Using HSE06 in VASP 6.6.1, we obtained the net spin moment per atom and band gap of 11 crystals of three elements. The table shows them. We used structures relaxed with PBE. The mean atomic mass is not a calculated result. It follows from the formula.

```json
[
  {"crystal": "GdPtBi", "structure": "half-Heusler", "mean atomic mass (u)": 187.1, "net moment per atom (μB)": 2.35, "band gap (eV)": 0.0},
  {"crystal": "MnSnS3", "structure": "R3", "mean atomic mass (u)": 54.0, "net moment per atom (μB)": 0.60, "band gap (eV)": 0.0},
  {"crystal": "RuPbO3", "structure": "cubic perovskite", "mean atomic mass (u)": 71.3, "net moment per atom (μB)": 0.40, "band gap (eV)": 0.0},
  {"crystal": "MgRuO3", "structure": "R3c", "mean atomic mass (u)": 34.7, "net moment per atom (μB)": 0.40, "band gap (eV)": 0.0},
  {"crystal": "MnCdTe2", "structure": "I-42d", "mean atomic mass (u)": 105.6, "net moment per atom (μB)": 1.25, "band gap (eV)": 1.5},
  {"crystal": "PrH3O3", "structure": "P6_3/m", "mean atomic mass (u)": 27.4, "net moment per atom (μB)": 0.29, "band gap (eV)": 4.6},
  {"crystal": "RuBiO3", "structure": "R3m", "mean atomic mass (u)": 71.6, "net moment per atom (μB)": 0.20, "band gap (eV)": 0.0},
  {"crystal": "Mn2BiI", "structure": "P-6m2", "mean atomic mass (u)": 111.4, "net moment per atom (μB)": 0.00, "band gap (eV)": 1.2},
  {"crystal": "SrFeO3", "structure": "cubic perovskite", "mean atomic mass (u)": 38.3, "net moment per atom (μB)": 0.80, "band gap (eV)": 0.0},
  {"crystal": "CrAlO3", "structure": "R3c", "mean atomic mass (u)": 25.4, "net moment per atom (μB)": 0.60, "band gap (eV)": 4.6},
  {"crystal": "MnSnTe3", "structure": "R3", "mean atomic mass (u)": 111.3, "net moment per atom (μB)": 0.74, "band gap (eV)": 0.0}
]
```

We find no clear link between net spin moment per atom and mean atomic mass in these crystals. The net spin moment per atom is largest for GdPtBi, at 2.35 μB, and smallest for Mn2BiI, at 0.00 μB.